**Table of ionisation energy, mean nearest-neighbour distance, surface energy and band gap for films that contain strontium**

For 8 films that contain strontium, the ionisation energy, mean nearest-neighbour distance, surface energy and band gap were calculated with PBE using CP2K, and the results are collected below.

| crystal | crystal structure | film | ionisation energy (eV) | mean nearest-neighbour distance (Å) | surface energy (J/m²) | band gap (eV) |
|---|---|---|---|---|---|---|
| SrSiN2(010) | P2_1/c | 3.6 Å | 3.02 | 1.86 | 1.3 | 1.5 |
| SrTiO3(100) | I4/mcm | 11.0 Å | 6.27 | 2.01 | 0.9 | 2.5 |
| Sr2ZnWO6(010) | P2_1/c | 11.2 Å | 6.05 | 2.01 | 1.1 | 2.4 |
| BaSrF4(11-20) | R-3m | 4.3 Å | 6.81 | 2.47 | 0.4 | 5.8 |
| SrAgSeF(100) | P4/nmm | 8.4 Å | 3.74 | 2.54 | 0.6 | 0.8 |
| SrO(001) | rock salt | 13.0 Å | 3.55 | 2.55 | 0.5 | 2.6 |
| SrBrF(100) | P4/nmm | 4.2 Å | 7.28 | 2.68 | 0.2 | 4.8 |
| SrTe(110) | rock salt | 14.0 Å | 3.64 | 3.27 | 0.6 | 1.5 |

The highest surface energy in the table belongs to SrSiN2(010) (1.3 J/m²), the lowest surface energy to SrBrF(100) (0.2 J/m²). The mean nearest-neighbour distance is usually smaller where the surface energy is higher. Compared with BaSrF4(11-20), SrTe(110) has a higher surface energy (0.6 J/m² versus 0.4 J/m²) and yet a larger mean nearest-neighbour distance (3.27 Å versus 2.47 Å). Averaged over the 3 crystals that contain fluorine, the surface energy is 0.4 J/m², against 0.9 J/m² for the rest.